# Calculated values: lattice parameter a and density of crystals of the Cu3Au type

The following 14 crystals of the Cu3Au type are shown with lattice parameter a and density. The calculations used PBE and were run in VASP 6.6.1. Unlike the other values, the mean atomic mass follows directly from the formula.

```
crystal  mean atomic mass (u)  a (Å)  density (g/cm³)
K3Br                       49   5.93              1.6
BaNa3                      52   5.69              1.8
Ba3Rh                     129   5.34              5.6
Ba3Re                     150   5.25              6.9
Sb3S                       99   4.61              6.7
RuSb3                     117   4.49              8.5
Hf3Re                     180   4.30             15.1
Hf3H                      134   4.23             11.8
Ga3P                       60   4.19              5.4
Ta3Ga                     153   4.12             14.5
NaMo3                      78   4.04              7.8
HgRe3                     190   3.99             19.8
InH3                       29   3.29              5.5
BO3                        15   3.18              3.0
```

The density ranges from 1.6 g/cm³ for K3Br to 19.8 g/cm³ for HgRe3. Crystals with a higher density mostly have a higher mean atomic mass too. One exception is NaMo3 against Ba3Rh. NaMo3 has the higher density (7.8 g/cm³ against 5.6 g/cm³), but its mean atomic mass is lower: 78 u against 129 u. Although its atoms are heavier, Ba3Rh is less dense than NaMo3. The volume per atom decides this. It is 38.0 Å³ for Ba3Rh and 16.5 Å³ for NaMo3. Density equals mean atomic mass over volume per atom. Ba3Rh and InH3 have nearly the same density, 5.6 g/cm³ and 5.5 g/cm³. Their mean atomic mass differs clearly, 129 u against 29 u.